**Table of formation energy and net spin moment per atom for crystals that contain vanadium**

For 10 crystals that contain vanadium, the formation energy and net spin moment per atom were calculated with PBE, using VASP, and are collected in the table. No calculation is involved in the mean atomic mass, which is fixed by the formula.

| crystal | mean atomic mass (u) | formation energy (eV/atom) | net moment per atom (μB) |
|---|---|---|---|
| V9Re4As (P6_3/mmc) | 91 | 0.01 | 0.0 |
| V6Ni16Ge7 (Fm-3m) | 60 | -0.24 | 0.3 |
| La3V2B3C3 (P6_3/m) | 53 | -0.31 | 0.0 |
| Y4V16B3C (P-6m2) | 51 | -0.01 | 0.0 |
| V3Mn3C (Fd-3m) | 47 | -0.25 | 0.3 |
| VWO5 (Cc) | 45 | -2.18 | 0.1 |
| Sr2VSbO6 (Pm) | 44 | -2.31 | 0.1 |
| VAlCu4O6 (F222) | 36 | -1.24 | 0.0 |
| TaV4FeO12 (Cmmm) | 35 | -2.29 | 0.4 |
| VF2 (fluorite) | 30 | -2.20 | 1.0 |

V9Re4As shows the highest formation energy of the table and Sr2VSbO6 the lowest. Where the formation energy is higher, the mean atomic mass is usually higher too. Not all crystals follow this pattern. For VF2, the formation energy is -2.20 eV/atom and thus higher than the -2.31 eV/atom of Sr2VSbO6, while the mean atomic mass of VF2 (30 u) is lower than that of Sr2VSbO6 (44 u). The 4 crystals that contain oxygen have a mean formation energy of -2.00 eV/atom, against -0.50 eV/atom for the remaining crystals.